## Calculated Young's modulus, density, lattice parameter a and Poisson's ratio of crystals of space group F-43m

The table below lists the Young's modulus, density, lattice parameter a and Poisson's ratio of 9 crystals of space group F-43m, all calculated with PBE in the unnamed code.

<table>
<tr><th>crystal</th><th>Young's modulus (GPa)</th><th>density (g/cm³)</th><th>a (Å)</th><th>Poisson's ratio</th></tr>
<tr><td>CsLiCrO4</td><td>32.8</td><td>3.051</td><td>8.2280</td><td>0.338</td></tr>
<tr><td>HfSiO4</td><td>61.6</td><td>3.193</td><td>8.2562</td><td>0.404</td></tr>
<tr><td>CsLiMoO4</td><td>31.6</td><td>3.218</td><td>8.5213</td><td>0.335</td></tr>
<tr><td>CsLiWO4</td><td>32.7</td><td>4.117</td><td>8.5517</td><td>0.330</td></tr>
<tr><td>BaSrZrTiO6</td><td>227.5</td><td>5.597</td><td>8.1731</td><td>0.262</td></tr>
<tr><td>MnAlNiSi</td><td>226.9</td><td>6.119</td><td>5.6778</td><td>0.301</td></tr>
<tr><td>Li2GaPt</td><td>86.2</td><td>8.275</td><td>6.0704</td><td>0.326</td></tr>
<tr><td>MgZrTlAg</td><td>76.3</td><td>8.376</td><td>6.9741</td><td>0.336</td></tr>
<tr><td>MgHfTlAg</td><td>82.5</td><td>10.182</td><td>6.9519</td><td>0.326</td></tr>
</table>

For the Poisson's ratio, the extremes are HfSiO4 (0.404) and BaSrZrTiO6 (0.262), the former being the highest and the latter the lowest. There is a tendency, rather than a strict rule, for a higher Young's modulus to accompany a lower Poisson's ratio. One case running against this is HfSiO4, whose Young's modulus (61.6 GPa) exceeds that of CsLiMoO4 (31.6 GPa) while its Poisson's ratio (0.404) is higher than that of CsLiMoO4 (0.335).